## Computed density of states near the Fermi level and maximum atomic spin moment of crystals of three elements

The table lists the density of states near the Fermi level and maximum atomic spin moment of 17 crystals of three elements, calculated with PBE in FLEUR. Before these calculations, PBEsol relaxes the crystal structures.

| crystal | DOS within 0.2 eV of the Fermi level (states/eV per atom) | max. spin moment of an atom (μB) |
|---|---|---|
| TiTaCo2 (P4/mmm) | 1.1 | 1.06 |
| CoNiO2 (R-3m) | 0.6 | 2.33 |
| Mn2FePd3 (Pmmm) | 0.7 | 3.66 |
| CoNiO3 (R-3) | 0.4 | 0.84 |
| HgOs4Pb (P-6m2) | 1.2 | 0.55 |
| Co2NiRu3 (Cmmm) | 1.2 | 0.86 |
| Fe2Co3Ni3 (P4mm) | 0.8 | 2.73 |
| LuMnRh2 (Heusler) | 0.5 | 3.72 |
| TbZn2In (Heusler) | 2.5 | 5.80 |
| ZnCo2As (Heusler) | 0.4 | 0.70 |
| FeNi2Au (R-3m) | 0.9 | 2.75 |
| Al3Co2Ni2 (R-3m) | 1.1 | 1.19 |
| Na2CuO2 (P-3m1) | 1.0 | 0.00 |
| HoOs2Pb2 (I4/mmm) | 4.4 | 3.46 |
| Fe4Si3Pb (R3) | 0.8 | 1.52 |
| MnFePd6 (P4/mmm) | 0.7 | 3.87 |
| CrFeBi2 (P-3m1) | 1.3 | 2.92 |

Sorting by the maximum atomic spin moment leaves the density of states near the Fermi level without any clear pattern. The maximum atomic spin moment ranges from 0.00 μB for Na2CuO2 to 5.80 μB for TbZn2In. Crystals that contain manganese (3 of them) reach a mean maximum atomic spin moment of 3.75 μB, against 1.91 μB for the rest.